The table lists the band gaps of 15 crystals of space group Cm that contain oxygen, calculated with PBEsol in SIESTA 5.4.2. Geometries come from a separate, earlier relaxation with r2SCAN. Unlike the other columns, the mean atomic mass comes from the formula, not from the calculations.

| crystal | mean atomic mass (u) | band gap (eV) |
|---|---|---|
| LaLuY2O6 | 58.8 | 3.88 |
| W3MoO12 | 52.5 | 1.03 |
| NbIn2SbO8 | 47.7 | 1.65 |
| La2SiGeO7 | 44.6 | 4.27 |
| ZrHfTi2O8 | 41.1 | 3.32 |
| In2SiGeO7 | 40.2 | 2.37 |
| NbGa2SbO8 | 40.2 | 2.32 |
| Ca2Fe2BrClO4 | 37.1 | 0.00 |
| YScO3 | 36.4 | 3.75 |
| Li4Nb4SO7 | 34.0 | 1.34 |
| Ga2SiGeO7 | 32.0 | 2.70 |
| Sc2SiGeO7 | 27.5 | 4.37 |
| Mg3Sc2Al3InO12 | 26.2 | 3.63 |
| Al2SiGeO7 | 24.2 | 3.63 |
| Al4B2O | 20.8 | 0.00 |

Between the mean atomic mass and the band gap of these crystals there is no clear connection. The 3 crystals that contain scandium have a mean band gap of 3.92 eV, the others one of 2.21 eV.